Crystals of space group Fm-3m and their computed volume per atom, formation energy and density

Calculations with SevenNet-0 in SevenNet supply the volume per atom, formation energy and density of 8 crystals of space group Fm-3m, and the table collects the results.

```
crystal     volume per atom (Å³)  formation energy (eV/atom)  density (g/cm³)
HfTaIr6                   15.341                     -0.7495             20.5
ThB12                      8.471                     -0.3027              5.5
La2VFeS6                  18.639                     -1.2752              5.1
Cs2ZrI6                   47.782                     -1.4260              4.3
Cs2LiLaI6                 46.365                     -1.6305              4.2
Cs2LiLaBr6                37.524                     -1.9763              3.9
Cs2LiLaCl6                31.924                     -2.2315              3.2
Mg2FeH6                    7.285                     -0.3376              2.8
```

Cs2ZrI6 stands out with a volume per atom of 47.782 Å³, the largest in the table, while the volume per atom of Mg2FeH6, at 7.285 Å³, is the smallest. On the whole, the volume per atom and the formation energy move in opposite directions: where the volume per atom is larger, the formation energy is mostly lower, with some exceptions. Cs2ZrI6 and Cs2LiLaCl6 run against this tendency. Cs2ZrI6 has the larger volume per atom (47.782 Å³ against 31.924 Å³), while its formation energy of -1.4260 eV/atom is higher than the -2.2315 eV/atom of Cs2LiLaCl6. A clear group trend appears in Cs2LiLaCl6 31.924 Å³, Cs2LiLaBr6 37.524 Å³, Cs2LiLaI6 46.365 Å³: as one element is exchanged for its heavier neighbour in the same group, the volume per atom grows at every step.